For 8 crystals that contain scandium, the mean nearest-neighbour distance and Fermi velocity were calculated with PBEsol using GPAW, and the values are given below.

| crystal | mean nearest-neighbour distance (Å) | mean Fermi velocity (×10⁵ m/s) |
|---|---|---|
| ScTe (rock salt) | 2.898 | 5.8 |
| ScAu2 (I4/mmm) | 2.854 | 5.8 |
| ScAlSb2 (P4/mmm) | 2.854 | 5.6 |
| YMgScOs (F-43m) | 2.945 | 4.0 |
| NaScCdHg (P4mm) | 3.023 | 3.9 |
| ScZrVMn (Pmmm) | 2.772 | 2.4 |
| Sc2C (R-3m) | 2.264 | 1.9 |
| Sc3Cu (Cu3Au type) | 3.024 | 1.3 |

- No clear relation between the mean nearest-neighbour distance and the Fermi velocity is seen in this table.
- For Sc3Cu a mean nearest-neighbour distance of 3.024 Å was obtained, the largest in the set, and for Sc2C one of 2.264 Å, the smallest.
- The mean nearest-neighbour distance of NaScCdHg, 3.023 Å, is close to that of Sc3Cu, 3.024 Å. The Fermi velocity, however, is 3.9 ×10⁵ m/s for NaScCdHg and 1.3 ×10⁵ m/s for Sc3Cu.

Some of these crystals exist only on paper, and calculations of this kind do not show whether all of them can be made.